**Table of formation energy, effective electron mass and mean nearest-neighbour distance for crystals that contain germanium**

The table lists the formation energy, effective electron mass and mean nearest-neighbour distance of 8 crystals that contain germanium, calculated with r2SCAN in GPAW.

| crystal | structure | formation energy (eV/atom) | electron mass (mₑ) | mean nearest-neighbour distance (Å) |
|---|---|---|---|---|
| ZnGeAs2 | I-42d | −0.24 | 0.043 | 2.444 |
| Ge2SnS6 | C2 | −0.36 | 0.460 | 2.249 |
| Be2SiGeP4 | I-4 | −0.40 | 0.330 | 2.205 |
| KGeI3 | cubic perovskite | −0.94 | 0.087 | 3.200 |
| SiGePb2O8 | C2/m | −1.50 | 0.153 | 1.877 |
| SiGe2SnO8 | C2/c | −2.02 | 0.285 | 1.843 |
| SiGeO4 | I-4 | −2.31 | 0.538 | 1.650 |
| Hf2GeSnO8 | P2 | −2.71 | 0.515 | 1.953 |

- In most cases, where the formation energy is higher, the mean nearest-neighbour distance is larger too.
- Ge2SnS6 and KGeI3 go against this tendency: Ge2SnS6 has the higher formation energy of the two (−0.36 eV/atom against −0.94 eV/atom), yet its mean nearest-neighbour distance, 2.249 Å, is smaller than that of KGeI3, 3.200 Å.
- The formation energy ranges from −2.71 eV/atom for Hf2GeSnO8 to −0.24 eV/atom for ZnGeAs2.